I ran 13 crystals that contain tin through PySCF 2.15.1 at the PBE level. The table gives their band gaps. The structures were relaxed first, with LDA. These calculations used them as they were. The mean atomic mass isn't a calculated result. It follows from the formula.

| crystal | mean atomic mass (u) | band gap (eV) |
|---|---|---|
| Ba6PtSnO2 (P4/mmm) | 116.98 | 0.000 |
| Si2Ge2SnC (P3m1) | 55.36 | 0.000 |
| Ba2TiSnO6 (Fm-3m) | 53.72 | 3.010 |
| SnPbBi2 (R3m) | 185.97 | 0.000 |
| MoSn2 (P6_222) | 111.12 | 0.192 |
| TiSnO3 (cubic perovskite) | 42.91 | 0.952 |
| CaCdSn (P-62m) | 90.40 | 0.000 |
| SnO2 (Fd-3m) | 50.24 | 1.652 |
| SnO2 (rutile) | 50.24 | 1.036 |
| SiGe7Sn4 (P3m1) | 84.28 | 0.000 |
| SnS2 (I-42d) | 60.94 | 1.718 |
| SiGe2Sn (P3m1) | 73.01 | 0.000 |
| SrCaSn2O6 (Imm2) | 46.11 | 2.311 |

If you sort by mean atomic mass, the band gap mostly drops as you go. A higher mean atomic mass tends to mean a smaller band gap. Ba2TiSnO6 and TiSnO3 go against this. Ba2TiSnO6 has the higher mean atomic mass of the two (53.72 u against 42.91 u), but its band gap is larger: 3.010 eV against 0.952 eV. Group the crystals by whether they contain oxygen. The 6 that do have a mean band gap of 1.494 eV. The others come to 0.273 eV. With PBE, band gaps usually come out smaller than the measured values.